A table of minimum direct gap and electron affinity for films with (100) faces that contain fluorine

Each row of the table is one of 11 films with (100) faces that contain fluorine, and the columns give the minimum direct gap and electron affinity. These numbers were not measured but calculated, with r2SCAN in VASP 6.6.1.

\begin{tabular}{lrrrr}
\hline
crystal & crystal structure & film & minimum direct gap (eV) & electron affinity (eV) \\
\hline
BaCdAsF(100) & P4/nmm & 4.4 Å & 1.090 & 2.63 \\
SrAgSF(100) & P4/nmm & 4.0 Å & 1.588 & 3.17 \\
KHF2(100) & I4/mcm & 5.6 Å & 7.925 & 0.96 \\
BaCdSbF(100) & P4/nmm & 6.8 Å & 0.742 & 2.64 \\
SrBrF(100) & P4/nmm & 8.3 Å & 5.049 & 1.20 \\
BaSrF4(100) & P4/nmm & 8.4 Å & 6.313 & 0.48 \\
YOF(100) & P4/nmm & 7.6 Å & 4.992 & 0.96 \\
NaBF4(100) & Cmcm & 6.8 Å & 9.031 & 0.95 \\
SrZnAsF(100) & P4/nmm & 8.1 Å & 1.421 & 2.29 \\
CaZnBiF(100) & P4/nmm & 4.2 Å & 0.443 & 2.71 \\
BaClF(100) & P4/nmm & 6.5 Å & 5.338 & 0.71 \\
\hline
\end{tabular}

Comparing any two crystals in the table, the one with the larger electron affinity will usually have the smaller minimum direct gap. This is a general pattern rather than a rule without exceptions. One exception is given by SrAgSF(100) and BaCdAsF(100), with values of electron affinity of 3.17 eV and 2.63 eV and values of minimum direct gap of 1.588 eV and 1.090 eV. Here the crystal with the larger electron affinity, SrAgSF(100), has the larger minimum direct gap. The electron affinity spans a range from 0.48 eV for BaSrF4(100) up to 3.17 eV for SrAgSF(100). These are the smallest and largest values in the table. For YOF(100) the electron affinity is 0.96 eV, and for NaBF4(100) it is 0.95 eV, which is very close. The minimum direct gap of the two is not close at all: 4.992 eV compared with 9.031 eV.